# Calculated mean nearest-neighbour distance and band gap for films with (11-20) faces that contain phosphorus

For 11 films with (11-20) faces that contain phosphorus, we calculated the mean nearest-neighbour distance and band gap with LDA, running GPAW. Here is what came out.

| crystal | crystal structure | film | mean nearest-neighbour distance (Å) | band gap (eV) |
|---|---|---|---|---|
| Al2PN(11-20) | P3m1 | 3.4 Å | 1.900 | 2.6 |
| Al2GaAsP2(11-20) | P3m1 | 7.8 Å | 2.343 | 1.1 |
| BP(11-20) | wurtzite | 9.5 Å | 1.896 | 1.1 |
| Ga2AsP(11-20) | R3m | 7.8 Å | 2.357 | 1.0 |
| GaP(11-20) | wurtzite | 5.7 Å | 2.327 | 1.0 |
| ZnCdPF(11-20) | P-6m2 | 6.1 Å | 2.252 | 0.9 |
| AlInAsP(11-20) | R3m | 10.1 Å | 2.415 | 0.8 |
| Ba2PCl(11-20) | R-3m | 11.4 Å | 3.068 | 0.6 |
| BaCuP(11-20) | P6_3/mmc | 6.1 Å | 2.529 | 0.4 |
| AlP(11-20) | NiAs type | 7.2 Å | 2.435 | 0.0 |
| MoP(11-20) | WC type | 4.8 Å | 2.380 | 0.0 |

On the whole, the band gap goes down as the mean nearest-neighbour distance goes up, although some crystals may not fit the trend. A case that breaks the pattern is Ba2PCl(11-20) next to MoP(11-20). Its mean nearest-neighbour distance is larger, 3.068 Å compared with 2.380 Å, and still its band gap is larger, 0.6 eV compared with 0.0 eV. Al2PN(11-20) and BP(11-20) have almost the same mean nearest-neighbour distance (1.900 Å and 1.896 Å), but their band gap differs clearly, 2.6 eV against 1.1 eV.